This table lists bulk modulus, Young's modulus, mean nearest-neighbour distance and elastic constant C11 for 10 crystals of space group Fm-3m. All values were calculated with PET-OMAD-S in UPET.

```
crystal     bulk modulus (GPa)  Young's modulus (GPa)  mean nearest-neighbour distance (Å)  C11 (GPa)
Sr2CuWSe6                   65                   8.27                                 2.65       69.7
Cs2SnI6                     11                  15.90                                 3.14       16.4
K2SeBr6                     14                  17.77                                 2.81       20.5
NaSbF6                      20                  23.47                                 1.96       50.4
Cs2AgBiBr6                  25                  24.79                                 3.00       43.2
K2InAgBr6                   28                  25.73                                 2.91       48.1
Na3Sb                       22                  27.89                                 3.23       25.1
Sr2CuWS6                    78                  29.60                                 2.53       85.9
Ba2NbAlO6                  164                 241.61                                 2.14      257.2
K2TaAsO6                   185                 323.94                                 2.06      394.4
```

The bulk moduli mostly follow the elastic constants C11. A crystal with a higher elastic constant C11 usually has a higher bulk modulus. NaSbF6 and Cs2AgBiBr6 run against this tendency. The elastic constant C11 of NaSbF6 is higher, at 50.4 GPa against 43.2 GPa. Yet its bulk modulus is lower, at 20 GPa against 25 GPa. The bulk modulus ranges from 11 GPa for Cs2SnI6 to 185 GPa for K2TaAsO6.